This table collects 10 crystals of space group P4/mmm. Their density of states near the Fermi level and basal-plane Drude plasma energy were calculated with VASP at the LDA level. The mean atomic mass column needs no calculation of its own, since the formula fixes it.

| crystal | DOS within 0.2 eV of the Fermi level (states/eV per atom) | basal-plane Drude plasma energy (eV) | mean atomic mass (u) |
|---|---|---|---|
| TiAl | 0.90 | 5.179 | 37.42 |
| TiGa | 0.68 | 5.331 | 58.80 |
| Al2CoRu | 0.57 | 5.415 | 53.49 |
| ZnPt | 0.21 | 6.821 | 130.23 |
| CoW | 0.62 | 7.040 | 121.39 |
| AuPt | 0.80 | 7.325 | 196.03 |
| RhW | 0.46 | 7.646 | 143.38 |
| NiMo | 1.11 | 7.677 | 77.32 |
| AgPt | 0.67 | 7.745 | 151.48 |
| IrW | 0.43 | 7.797 | 188.03 |

If you sort by basal-plane Drude plasma energy, IrW comes out on top with 7.797 eV, while TiAl sits at the bottom with 5.179 eV. As a rule of thumb for this set, the higher the basal-plane Drude plasma energy, the higher the mean atomic mass, with some exceptions. The trend does not hold for NiMo and ZnPt. NiMo has a higher basal-plane Drude plasma energy than ZnPt (7.677 eV and 6.821 eV). Its mean atomic mass of 77.32 u is still lower than the 130.23 u of ZnPt. If you split the table, the 3 crystals that contain tungsten come to a mean basal-plane Drude plasma energy of 7.494 eV, compared with 6.499 eV for the rest. With a basal-plane Drude plasma energy of 7.646 eV for RhW and 7.677 eV for NiMo, the two are almost equal in basal-plane Drude plasma energy. Their mean atomic mass values, 143.38 u and 77.32 u, are not. The basal-plane Drude plasma energy increases step by step through CoW 7.040 eV, RhW 7.646 eV, IrW 7.797 eV, a series in which only one element changes, down a single group.